# Calculated volume per atom, band gap and formation energy for crystals that contain zinc

Table of volume per atom, band gap and formation energy, calculated with WC in SIESTA, covering 8 crystals that contain zinc. The column of mean atomic mass was worked out from the formulae, not calculated.

```
crystal            structure  volume per atom (Å³)  band gap (eV)  mean atomic mass (u)  formation energy (eV/atom)
ZnNiCu2               P4/mmm                  11.4          0.000                 62.79                     -0.1300
TaNb3Zn2Ge4Sb2          I4mm                  18.2          0.000                 93.71                     -0.0685
ZnGeH6                   R-3                  10.5          0.000                 18.01                      0.2605
ZnAu2SiS4                I-4                  20.1          0.737                 76.96                     -0.3941
ZnCdTeSe                P3m1                  28.6          0.741                 96.09                     -0.4238
LiZnP           half-Heusler                  15.5          1.243                 34.43                     -0.4975
CaZnO2                  Pmmn                  11.5          2.583                 34.36                     -2.2935
ZnAl6SiN8                 Pm                  10.5          2.820                 22.96                     -1.5050
```

Most crystals with a higher formation energy have a smaller band gap, but the trend is not strict. Against the trend, ZnAl6SiN8 has a band gap of 2.820 eV, larger than the 2.583 eV of CaZnO2, even though its formation energy of -1.5050 eV/atom is higher than the -2.2935 eV/atom of CaZnO2.